This table gives calculated values of the band gaps for 11 crystals that contain indium. The calculations used PBEsol and were carried out in GPAW with local orbitals. The crystal structures used in these calculations had previously been relaxed with HSE06. Unlike the other quantities, the mean atomic mass is determined by the formula alone and was not calculated.

| crystal | structure | band gap (eV) | mean atomic mass (u) |
|---|---|---|---|
| ZnIn2SnP4 | Amm2 | 0.000 | 67.20 |
| ZnIn2SnP4 | Pmm2 | 0.256 | 67.20 |
| InAgS2 | I-42d | 0.343 | 71.70 |
| ScInCu2S4 | P222_1 | 0.904 | 51.89 |
| ScInAg2S4 | P222_1 | 1.232 | 62.97 |
| ScInAu2S4 | P222_1 | 1.236 | 85.24 |
| ScInAg2S4 | I-4 | 1.458 | 62.97 |
| Li2ScInS4 | P222_1 | 2.620 | 37.74 |
| InSbF6 | R-3 | 3.419 | 43.82 |
| InAsF6 | R-3 | 3.940 | 37.97 |
| InPF6 | R-3 | 4.922 | 32.47 |

The largest band gap in the table belongs to InPF6, with 4.922 eV. The smallest band gap is that of ZnIn2SnP4 (Amm2), with 0.000 eV. As a rule, though with some deviations, the crystals whose mean atomic mass is higher are those whose band gap is smaller. ScInAu2S4 and ZnIn2SnP4 (Amm2) do not follow the tendency. The mean atomic mass is 85.24 u for ScInAu2S4 and 67.20 u for ZnIn2SnP4 (Amm2), so higher for ScInAu2S4, while the band gap of ScInAu2S4 (1.236 eV) is larger than that of ZnIn2SnP4 (Amm2) (0.000 eV). In the series InPF6 4.922 eV, InAsF6 3.940 eV, InSbF6 3.419 eV, a single element is replaced by the next one down its group of the periodic table, and the band gap falls at each step.